The table below lists the maximum zone-centre phonon frequency without LO shift, density and lattice parameter a of 10 crystals of space group Pmmm that contain boron, all calculated with PET-OMat-S in UPET 0.3.1.

| crystal | max. phonon at Γ, no LO shift (cm⁻¹) | density (g/cm³) | a (Å) |
|---|---|---|---|
| Cr3TlB4 | 895 | 8.15 | 2.97 |
| HfAlB4 | 941 | 7.41 | 3.10 |
| Ti2TaNbB8 | 835 | 7.07 | 3.07 |
| Cr3GaB4 | 908 | 6.33 | 2.95 |
| Zr2TiMoB8 | 790 | 6.05 | 3.11 |
| NbAlB4 | 944 | 5.04 | 3.06 |
| ZrAlB4 | 933 | 4.72 | 3.12 |
| YSc2BN4 | 714 | 4.61 | 3.04 |
| TiAlB4 | 941 | 3.85 | 3.02 |
| ScAlB4 | 932 | 3.48 | 3.08 |

Knowing the density of a crystal here says little about its lattice parameter a.